Listed below are the calculated density, longitudinal speed of sound and shear modulus of 10 crystals of space group C222. All values come from MACE-MPA-0 calculations carried out in MACE.

```
crystal      density (g/cm³)  longitudinal speed of sound (km/s)  shear modulus (GPa)
B6SbAsP4                 4.1                                 7.9                 71.8
Al3In3As4P2              4.3                                 5.0                 28.9
Zr3TiO8                  4.4                                 6.9                 38.7
Sn9Pb3O16                6.3                                 3.2                 15.0
Al8CoNiIr2               6.5                                 4.7                 52.7
Al8NiAgIr2               6.7                                 5.4                 44.1
CoAgSn8                  7.6                                 3.1                 15.2
CoNiSn8                  7.7                                 3.5                 23.1
In4AuPdSb4               8.0                                 2.8                 10.2
Hf2WMoSi8                8.0                                 6.4                108.3
```

As a general tendency, the longitudinal speed of sound is higher where the shear modulus is higher. One exception concerns Al8CoNiIr2 and Zr3TiO8. The shear modulus is higher for Al8CoNiIr2 (52.7 GPa) than for Zr3TiO8 (38.7 GPa), while the longitudinal speed of sound of Al8CoNiIr2, at 4.7 km/s, is lower than that of Zr3TiO8, at 6.9 km/s. Among the crystals listed, 3 contain tin. Their mean longitudinal speed of sound is 3.3 km/s, compared with 5.6 km/s for the rest. It should be borne in mind that such calculations do not establish whether every one of these crystals can be made. Some are known only on paper.